This table lists the effective hole mass, formation energy, minimum direct gap and mean nearest-neighbour distance of 7 crystals that contain germanium. All values were calculated with r2SCAN in VASP 6.6.1.

| crystal | hole mass (mₑ) | formation energy (eV/atom) | minimum direct gap (eV) | mean nearest-neighbour distance (Å) |
|---|---|---|---|---|
| KLaGeO4 (P4/nmm) | 1.8 | −2.57 | 2.52 | 2.1107 |
| Zr2SiGeO8 (I-4) | 1.6 | −3.11 | 4.78 | 1.7903 |
| Hf2GeO6 (P-3m1) | 1.0 | −2.90 | 2.82 | 2.0880 |
| HfTiGe2O6 (Amm2) | 0.7 | −2.49 | 2.73 | 1.8979 |
| Hf4NiPt3Ge4 (R3m) | 0.4 | −1.01 | 1.51 | 2.5881 |
| Sc2Ge2Te4S (Cm) | 0.3 | −0.84 | 1.28 | 2.6794 |
| Si3GeSn2 (Imm2) | 0.1 | 0.13 | 0.81 | 2.4736 |

The mean nearest-neighbour distance spans a range from 1.7903 Å for Zr2SiGeO8 to 2.6794 Å for Sc2Ge2Te4S. Compare the mean nearest-neighbour distance with the minimum direct gap. On the whole, a larger mean nearest-neighbour distance comes with a smaller minimum direct gap. Take Hf2GeO6 and HfTiGe2O6. The mean nearest-neighbour distance of Hf2GeO6 is larger, 2.0880 Å against 1.8979 Å. But its minimum direct gap is larger, 2.82 eV against 2.73 eV.